**Transverse speed of sound, formation energy and density of crystals that contain indium**

This table records the calculated transverse speed of sound, formation energy and density for 17 crystals that contain indium. All calculations were done with PET-OMAD-S in UPET.

| crystal | transverse speed of sound (km/s) | formation energy (eV/atom) | density (g/cm³) |
|---|---|---|---|
| Al7InSb3As2P3 (Pm) | 2.9 | -0.2857 | 3.84 |
| Al3In2As5 (R3m) | 2.5 | -0.3164 | 4.56 |
| GaIn2P3 (P3m1) | 2.7 | -0.2401 | 4.59 |
| AlGaInAs3 (P3m1) | 2.5 | -0.2870 | 4.91 |
| In4AsP3 (P-43m) | 2.5 | -0.1989 | 4.99 |
| Al2InSbN2 (I-4m2) | 2.4 | -0.2323 | 5.20 |
| AlGa2In3As6 (C222) | 2.4 | -0.2575 | 5.23 |
| Y2Sc3Al3InN9 (P31m) | 4.9 | -1.4414 | 5.32 |
| AlIn5As6 (Cm) | 2.2 | -0.2318 | 5.33 |
| AlIn3Sb2As2 (C2) | 2.1 | -0.1599 | 5.34 |
| In5SbAs2P2 (R3m) | 2.1 | -0.1481 | 5.34 |
| Ga2InAs3 (I-4m2) | 2.4 | -0.2580 | 5.41 |
| Al2Ga3InN6 (P3m1) | 4.1 | -0.7516 | 5.45 |
| In5Sb3As2 (I-4m2) | 2.0 | -0.1089 | 5.65 |
| YScInN3 (P3m1) | 3.9 | -1.2398 | 6.37 |
| InTlS2 (R-3m) | 1.9 | -0.5515 | 6.79 |
| YGaIn2N4 (I4/mmm) | 3.7 | -0.3924 | 7.45 |

Across the table, the transverse speed of sound was generally lower for crystals whose formation energy was higher. Against this tendency, In4AsP3 had a higher formation energy than InTlS2 (-0.1989 eV/atom against -0.5515 eV/atom) but a transverse speed of sound that was higher (2.5 km/s against 1.9 km/s).